We calculated phonon-limited resistivity at 300 K, electron mean free path at 300 K, electron–phonon coupling constant and lattice parameter a for 12 crystals of space group Cmmm that contain carbon with r2SCAN, using the unnamed code. The table gives the results.

| crystal | resistivity from phonons at 300 K (μΩ cm) | electron mean free path at 300 K (nm) | electron–phonon coupling λ | a (Å) |
|---|---|---|---|---|
| V4C3 | 29.85 | 4 | 0.494 | 5.7562 |
| V4C3O | 34.70 | 4 | 0.593 | 5.8650 |
| Ti4CN3 | 16.49 | 5 | 0.538 | 6.0195 |
| Ti4C3 | 25.69 | 7 | 0.323 | 6.1190 |
| Ti4C3O | 16.34 | 8 | 0.377 | 6.1223 |
| ZrTi3C4 | 15.74 | 19 | 0.220 | 6.2700 |
| ZrTa3C4 | 22.71 | 4 | 0.781 | 6.3902 |
| Hf4CN3 | 14.16 | 7 | 0.593 | 6.4478 |
| Hf4C3O | 15.29 | 10 | 0.394 | 6.5553 |
| Zr3TaC4 | 16.58 | 9 | 0.419 | 6.5706 |
| ZrHf3C4 | 15.04 | 22 | 0.193 | 6.5882 |
| Zr4C3O | 17.56 | 9 | 0.396 | 6.6474 |

Crystals with a larger lattice parameter a mostly have a longer electron mean free path at 300 K. The trend does not hold for ZrTa3C4 and Ti4C3. With 6.3902 Å against 6.1190 Å, the lattice parameter a of ZrTa3C4 is larger, while its electron mean free path at 300 K, 4 nm against 7 nm, is shorter. The lattice parameter a is larger for Zr3TaC4 (6.5706 Å) than for ZrTi3C4 (6.2700 Å), but the electron mean free path at 300 K is shorter for Zr3TaC4 (9 nm) than for ZrTi3C4 (19 nm), so this pair is another exception. With almost equal lattice parameter a, 6.5706 Å for Zr3TaC4 and 6.5882 Å for ZrHf3C4, the two differ clearly in electron mean free path at 300 K: 9 nm against 22 nm.